# Computed values of defect formation energy, maximum shift of a host atom and outward shift of the neighbours, point defects in crystals that contain germanium

We ran MACE-MPA-0 calculations in MACE 0.3.16 for 16 point defects in crystals that contain germanium. The table gives the resulting defect formation energy, maximum shift of a host atom and outward shift of the neighbours for each of them.

```
crystal,crystal structure,defect,defect formation energy (eV),max. shift of a host atom (Å),mean outward shift of neighbours (Å)
W3MoSi7Ge,Amm2,"Mo-on-W antisite (next to 10 Si), cell of 24 atoms",-0.435,0.0,-0.006
Ge2Sn5C3,P3m1,"Sn vacancy (site 5 of 5), cell of 29 atoms",-0.048,2.6,-0.122
MoSiGe,I4mm,"Ge-on-Si antisite, cell of 27 atoms",0.567,0.0,0.021
Co4Si3Ge,R3,"Co-on-Ge antisite, cell of 32 atoms",0.665,0.1,-0.032
W2SiGe,Pmm2,"W vacancy (next to 4 Ge and 2 Si), cell of 31 atoms",0.829,0.2,-0.112
NiPtSiGe,Pm,"Ni-on-Ge antisite (8-fold site), cell of 32 atoms",0.837,0.2,-0.032
Ga4GeO8,C2/m,"Ge-on-Ga antisite (4-fold site), cell of 26 atoms",0.966,0.1,-0.067
SiGe2Sn,Pmn2_1,"Sn vacancy, cell of 31 atoms",1.468,0.6,-0.415
SiGeSn2C4,P-4m2,"Sn-on-Si antisite, cell of 32 atoms",1.926,0.2,0.212
SiGe,R3m,"Ge vacancy (site 2 of 5), cell of 29 atoms",1.953,2.1,-0.591
Pt4Si3Ge,Pm,"Si-on-Pt antisite (site 4 of 4), cell of 32 atoms",2.573,0.2,-0.015
Si2Ge,P3m1,"Ge vacancy (site 1 of 4), cell of 47 atoms",2.631,0.2,-0.218
Si3Ge,R-3m,"Ge vacancy, cell of 31 atoms",2.635,0.3,-0.253
SiGe2SnO8,P2,"O vacancy (next to 2 Ge and 1 Sn), cell of 23 atoms",4.341,0.2,0.003
Hf2GeSnO8,Immm,"O vacancy (next to 2 Hf and 1 Sn), cell of 35 atoms",4.777,0.6,-0.053
SiGe5N8,F-43m,"Ge vacancy (4-fold site), cell of 27 atoms",6.035,0.1,0.112
```

Looking at the outward shift of the neighbours column, the values range from -0.591 Å for the Ge vacancy in SiGe up to 0.212 Å for the Sn-on-Si antisite in SiGeSn2C4. Crystals with a larger maximum shift of a host atom mostly have a smaller outward shift of the neighbours. This does not hold for the Sn-on-Si antisite in SiGeSn2C4 and the Co-on-Ge antisite in Co4Si3Ge. The maximum shift of a host atom of the Sn-on-Si antisite in SiGeSn2C4 is larger (0.2 Å against 0.1 Å), but its outward shift of the neighbours of 0.212 Å is larger than the -0.032 Å of the Co-on-Ge antisite in Co4Si3Ge. Likewise, the O vacancy in SiGe2SnO8 does not follow the tendency when set beside the Ge-on-Ga antisite in Ga4GeO8. Its maximum shift of a host atom (0.2 Å) is larger than that of the Ge-on-Ga antisite in Ga4GeO8 (0.1 Å), while its outward shift of the neighbours (0.003 Å) is larger than that of the Ge-on-Ga antisite in Ga4GeO8 (-0.067 Å). We treat neutral defects only, with energies for atoms exchanged with the pure elements.